**Calculated formation energy and mean nearest-neighbour distance of crystals that contain palladium**

The table lists the formation energy and mean nearest-neighbour distance of 11 crystals that contain palladium. All values were calculated with TPSS in VASP.

| crystal | structure | formation energy (eV/atom) | mean nearest-neighbour distance (Å) |
|---|---|---|---|
| NiPd3Si2Ge2 | Pm | -0.4430 | 2.418 |
| PdPtSiGe | Pmc2_1 | -0.5053 | 2.454 |
| Pd2SiGe | Pmc2_1 | -0.4834 | 2.478 |
| Sr2PdO3 | Immm | -2.1035 | 2.183 |
| Sr2PdS3 | Immm | -1.5138 | 2.579 |
| Sr2PdSe3 | Immm | -1.4264 | 2.702 |
| Al2Pd | antifluorite | -0.5219 | 2.561 |
| MnCoPdPt | P4mm | -0.0583 | 2.524 |
| Mn2CoPd | P4/mmm | -0.1084 | 2.537 |
| Ti2PdPtSi4 | Pm | -0.5058 | 2.467 |
| NiPd5Ge3 | Amm2 | -0.5315 | 2.476 |

No clear trend connects the mean nearest-neighbour distance with the formation energy in this set.